Listed here are 7 crystals with the rock-salt structure with their Fermi velocity, elastic constant C12, shear modulus and elastic constant C11, all calculated with WC using GPAW.

| crystal | mean Fermi velocity (×10⁵ m/s) | C12 (GPa) | shear modulus (GPa) | C11 (GPa) |
|---|---|---|---|---|
| TaC | 9.525 | 130.50 | 227.07 | 768.13 |
| TaGe | 5.876 | 46.33 | 64.85 | 401.51 |
| CeS | 1.065 | 15.02 | 50.96 | 261.91 |
| LaS | 7.136 | 25.36 | 42.74 | 221.02 |
| PtSe | 10.995 | 80.41 | 32.32 | 290.38 |
| PdSe | 9.390 | 67.52 | 26.13 | 248.51 |
| LaTe | 6.498 | 12.67 | 23.98 | 162.21 |

The values of Fermi velocity span the interval between CeS, with 1.065 ×10⁵ m/s, and PtSe, with 10.995 ×10⁵ m/s. Where the elastic constant C12 is higher, the Fermi velocity is generally higher too. The tendency does not hold for TaC and PtSe. Here the crystal with the higher elastic constant C12, TaC (130.50 GPa against 80.41 GPa), has the lower Fermi velocity (9.525 ×10⁵ m/s against 10.995 ×10⁵ m/s).